### The volume per atom, bulk modulus, transverse speed of sound and Poisson's ratio of crystals that contain tantalum

What follows is a table of 18 crystals that contain tantalum. For each, the volume per atom, bulk modulus, transverse speed of sound and Poisson's ratio come from calculations with PBEsol, carried out in VASP.

```
crystal                   volume per atom (Å³)  bulk modulus (GPa)  transverse speed of sound (km/s)  Poisson's ratio
Ti3TaC4 (Pm-3m)                         10.207              288.70                              5.19             0.21
TaNb2B6 (R-3m)                           9.079              308.52                              5.05             0.21
KTaO3 (cubic perovskite)                12.706              203.94                              4.29             0.24
Ta2W3C5 (P-6m2)                         10.691              365.78                              3.90             0.24
Ta2WB6 (R-3m)                            8.948              317.50                              3.83             0.26
TaRh3 (Cu3Au type)                      14.225              294.40                              3.47             0.26
TaW2B6 (R-3m)                            8.846              323.53                              3.44             0.30
Zr2TaP3 (I4/mmm)                        17.148              161.80                              3.41             0.28
TaCoRhRu (Pmmm)                         13.429              289.32                              3.30             0.28
Ta2NbVC2 (P3m1)                         12.966              250.70                              3.29             0.29
TaCoSn (half-Heusler)                   17.030              181.89                              2.82             0.28
Ta2NbMo3 (P4/mmm)                       16.317              244.10                              2.68             0.33
TiTaRu2 (Heusler)                       14.819              255.39                              2.58             0.36
TaRuSb (half-Heusler)                   19.130              194.56                              2.54             0.33
TaIrWMo (F-43m)                         15.641              296.28                              2.28             0.36
TaInNi2 (Heusler)                       14.185              196.04                              2.24             0.36
TaPd (R-3m)                             16.016              215.30                              2.23             0.35
TaFe2W (Heusler)                        13.521              261.33                              2.03             0.39
```

As a rule of thumb, the bulk modulus runs against the volume per atom here. A crystal whose volume per atom is larger mostly has a bulk modulus that is lower. One exception is TaIrWMo. Its volume per atom of 15.641 Å³ is larger than the 12.706 Å³ of KTaO3, but its bulk modulus, at 296.28 GPa, is higher than that of KTaO3, at 203.94 GPa.